**Layer spacing, energy above the bulk and mean nearest-neighbour distance for a set of sheets that contain hafnium**

Listed here are 21 sheets that contain hafnium with their layer spacing, energy above the bulk and mean nearest-neighbour distance, all calculated at the PET-MAD-S 1.6+D3(BJ) level using UPET.

\begin{tabular}{lrrrr}
\hline
crystal & form & layer spacing (Å) & energy above the bulk (J/m²) & mean nearest-neighbour distance (Å) \\
\hline
HfPt2S6 & 2 layers & 5.47 & 0.42 & 2.41 \\
HfPtS4 & 3 layers & 5.69 & 0.39 & 2.43 \\
ZrHfTiS6 & 2 layers & 5.77 & 0.40 & 2.46 \\
Hf2TiS6 & 2 layers & 5.80 & 0.41 & 2.48 \\
ZrHfS4 & 2 layers & 5.81 & 0.35 & 2.55 \\
Hf3TiS8 & 2 layers & 5.81 & 0.39 & 2.48 \\
Zr2Hf3S10 & 2 layers & 5.82 & 0.35 & 2.55 \\
ZrHf3S8 & 2 layers & 5.83 & 0.35 & 2.54 \\
HfS2 & 2 layers & 5.85 & 0.35 & 2.54 \\
HfSnS4 & 2 layers & 5.90 & 0.33 & 2.55 \\
HfPtSe2S2 & 2 layers & 5.91 & 0.39 & 2.48 \\
Hf4PtSe2S8 & 2 layers & 5.95 & 0.37 & 2.51 \\
ZrHf3Se4S4 & 2 layers & 6.06 & 0.34 & 2.58 \\
ZrHfSe2S2 & 2 layers & 6.08 & 0.36 & 2.59 \\
Hf2Se3S & 2 layers & 6.15 & 0.35 & 2.60 \\
Zr2HfSe6 & 2 layers & 6.16 & 0.34 & 2.67 \\
ZrHfSe4 & 2 layers & 6.17 & 0.34 & 2.67 \\
Hf4TiSe10 & 2 layers & 6.18 & 0.37 & 2.63 \\
ZrHf3Se7S & 2 layers & 6.18 & 0.34 & 2.63 \\
HfSe2 & 2 layers & 6.22 & 0.34 & 2.66 \\
HfSnSe4 & 2 layers & 6.23 & 0.32 & 2.68 \\
\hline
\end{tabular}

The largest mean nearest-neighbour distance belongs to HfSnSe4 (2.68 Å), the smallest mean nearest-neighbour distance to HfPt2S6 (2.41 Å). The layer spacing generally follows the mean nearest-neighbour distance: where one is larger, the other is usually larger. Compare ZrHfS4 and HfPtSe2S2: 2.55 Å against 2.48 Å for the mean nearest-neighbour distance, but 5.81 Å against 5.91 Å for the layer spacing, so the layer spacing of ZrHfS4 is smaller despite its larger mean nearest-neighbour distance.